We calculate the minimum optical phonon frequency, maximum zone-centre phonon frequency without LO shift and density of 11 crystals of space group Cm. We use PET-OMat-S and run the calculations in UPET. The table below shows the results.

```
crystal      min. optical phonon at Γ (cm⁻¹)  max. phonon at Γ, no LO shift (cm⁻¹)  density (g/cm³)
Ge6Te5Se                               34.02                                   185             5.76
Nb2W2As3P5                             80.17                                   372             7.82
Ga2In3N5                               97.08                                   609             6.46
MnCoPt2B2                              97.25                                   515            13.18
TaNb3VN5                              135.30                                   658             9.08
AlIn3As4                               42.92                                   317             4.98
Ti2TaCo3                               75.54                                   315             9.18
SiSnC                                  87.22                                   721             5.15
AlIn6Sb7                               32.04                                   281             5.23
Al2Ga4As3P3                            65.46                                   412             4.05
GaIn2AsP2                              44.24                                   326             4.72
```

Crystals with a higher minimum optical phonon frequency mostly have a higher maximum zone-centre phonon frequency without LO shift as well. An exception is MnCoPt2B2 against SiSnC: MnCoPt2B2 has the higher minimum optical phonon frequency of the two (97.25 cm⁻¹ against 87.22 cm⁻¹), yet its maximum zone-centre phonon frequency without LO shift of 515 cm⁻¹ is lower than that of SiSnC (721 cm⁻¹). At the top of the minimum optical phonon frequency scale stands TaNb3VN5, with 135.30 cm⁻¹. At the bottom stands AlIn6Sb7, with 32.04 cm⁻¹. The 3 crystals that contain aluminium have a mean minimum optical phonon frequency of 46.81 cm⁻¹. The others have a mean of 81.35 cm⁻¹.